PBE calculations in VASP give the mean nearest-neighbour distance, net spin moment per atom and formation energy of the 10 crystals of space group P4/mmm that contain platinum listed here.

| crystal | mean nearest-neighbour distance (Å) | net moment per atom (μB) | formation energy (eV/atom) |
|---|---|---|---|
| Fe5Pt | 2.50 | 2.3 | -0.0504 |
| Fe3Co2Pt | 2.49 | 2.0 | -0.0887 |
| Mn3Fe4Pt | 2.46 | 1.9 | 0.0739 |
| Fe6PtGe | 2.56 | 1.8 | -0.0875 |
| FeCoPt2 | 2.68 | 1.4 | -0.1883 |
| Mn3Ni8Pt | 2.53 | 1.2 | -0.1516 |
| MnFePt6 | 2.76 | 1.1 | -0.2815 |
| MnFe2Pt9 | 2.75 | 1.1 | -0.2549 |
| FeCoNi5Pt | 2.51 | 1.0 | -0.0621 |
| Fe2Pd9Pt | 2.72 | 0.8 | -0.0803 |

The largest mean nearest-neighbour distance in the table belongs to MnFePt6, 2.76 Å, the smallest to Mn3Fe4Pt, 2.46 Å. Formation energy and mean nearest-neighbour distance tend to move in opposite directions, a higher formation energy mostly paired with a smaller mean nearest-neighbour distance. Exceptions exist. For Fe2Pd9Pt, the formation energy is -0.0803 eV/atom and the mean nearest-neighbour distance 2.72 Å, for Mn3Ni8Pt they are -0.1516 eV/atom and 2.53 Å, so the formation energy of Fe2Pd9Pt is higher while its mean nearest-neighbour distance is larger.